In this example, 8 sheets that contain selenium are compared. Their effective electron mass and effective hole mass were calculated with LDA (VWN), using FLEUR. The crystal structures used here had been relaxed beforehand with a different method, PBE+D3(BJ).

```
crystal            form  electron mass (mₑ)  hole mass (mₑ)
Bi2TeSe2       2 layers               0.083            0.28
BiSbTe2Se  single layer               0.094            0.47
GaSe           3 layers               0.124            1.74
InSe           2 layers               0.140            1.78
In2TeSe    single layer               0.162            0.21
ZrSe2      single layer               0.325            0.16
SnSeS          4 layers               0.348            0.31
WSeS           3 layers               0.545            0.68
```

Of all crystals in the table, InSe has the largest effective hole mass, 1.78 mₑ, while ZrSe2 has the smallest effective hole mass, 0.16 mₑ. From these values, no clear connection between effective hole mass and effective electron mass can be drawn. The table can be split into the 3 crystals that contain tellurium and the rest. The mean effective hole mass is 0.32 mₑ for the first group and 0.93 mₑ for the second.